**Calculated volumes per atom of crystals of space group Pm that contain nitrogen**

For 14 crystals of space group Pm that contain nitrogen, the volumes per atom were calculated with GFN1-xTB using tblite, and the results are gathered in the following table. It should be kept in mind that the mean atomic mass is determined by the formula and is not an outcome of the calculations.

| crystal | mean atomic mass (u) | volume per atom (Å³) |
|---|---|---|
| In4As2PN | 81.8 | 24.34 |
| GaIn3AsN3 | 66.4 | 17.95 |
| Al3Ga3As5N | 56.6 | 20.62 |
| ScGa3In2N6 | 47.3 | 13.18 |
| B2AsN | 27.6 | 9.91 |
| Al4AsP2N | 32.4 | 19.19 |
| Ga4As2PN | 59.2 | 20.77 |
| Al6As4PN | 42.2 | 19.66 |
| ScB3N4 | 16.7 | 7.72 |
| HfTi5C3N3 | 41.3 | 9.81 |
| B4AsPN2 | 22.1 | 9.37 |
| Al5Ga2InAs6N2 | 54.2 | 19.31 |
| AlGa3In4AsN7 | 54.3 | 15.77 |
| Al2Ga2As2PN | 48.5 | 19.85 |

The largest volume per atom in the table is found for In4As2PN, namely 24.34 Å³, and the smallest for ScB3N4, namely 7.72 Å³. On the whole, crystals with a higher mean atomic mass also tend to have a larger volume per atom, although the tendency is not without exceptions.

The comparison between GaIn3AsN3 and Al2Ga2As2PN does not fit this picture. The mean atomic mass of GaIn3AsN3 is 66.4 u, higher than the 48.5 u of Al2Ga2As2PN, but the volume per atom of GaIn3AsN3 is smaller, at 17.95 Å³ compared with 19.85 Å³. The 3 crystals that contain boron have a mean volume per atom of 9.00 Å³, while the remaining ones have a mean of 18.22 Å³.